Crystals of space group R-3c: band gap, volume per atom and lattice parameter c

For 19 crystals of space group R-3c, the band gap, volume per atom and lattice parameter c were calculated with HSE06 using the unnamed plane-wave code, and the results are collected below.

\begin{tabular}{lrrr}
\hline
crystal & band gap (eV) & volume per atom (Å³) & c (Å) \\
\hline
SeO3 & 2.47 & 9.32 & 12.106 \\
Ni3C & 0.00 & 9.53 & 12.685 \\
Ga2O3 & 4.64 & 9.63 & 13.441 \\
ScGaO3 & 5.67 & 10.28 & 12.868 \\
LuGaO3 & 5.60 & 10.76 & 12.829 \\
YGaO3 & 5.93 & 10.93 & 12.899 \\
TeO3 & 3.01 & 11.54 & 13.010 \\
LaGaO3 & 5.50 & 11.74 & 13.319 \\
Mg3N2 & 2.34 & 11.90 & 14.243 \\
In2O3 & 2.78 & 12.68 & 14.565 \\
SrHfO3 & 5.78 & 13.70 & 14.120 \\
Y2O3 & 6.10 & 14.48 & 15.077 \\
Gd2O3 & 5.36 & 15.33 & 15.286 \\
Zr3O & 0.00 & 17.83 & 15.552 \\
TeS3 & 0.00 & 20.69 & 12.798 \\
CuAu2Sn3 & 0.00 & 21.72 & 16.143 \\
CuAg2Sn3 & 0.00 & 21.92 & 16.252 \\
In2S3 & 1.45 & 22.13 & 17.668 \\
TeSe3 & 0.00 & 24.20 & 13.538 \\
\hline
\end{tabular}

In2S3 has the largest lattice parameter c in the table, at 17.668 Å, and SeO3 the smallest, at 12.106 Å. A larger lattice parameter c tends to come with a larger volume per atom in this table. Ga2O3 and TeS3 go against this: Ga2O3 has a lattice parameter c of 13.441 Å and TeS3 one of 12.798 Å, but the volume per atom is 9.63 Å³ for Ga2O3 and 20.69 Å³ for TeS3, so that of Ga2O3 is smaller.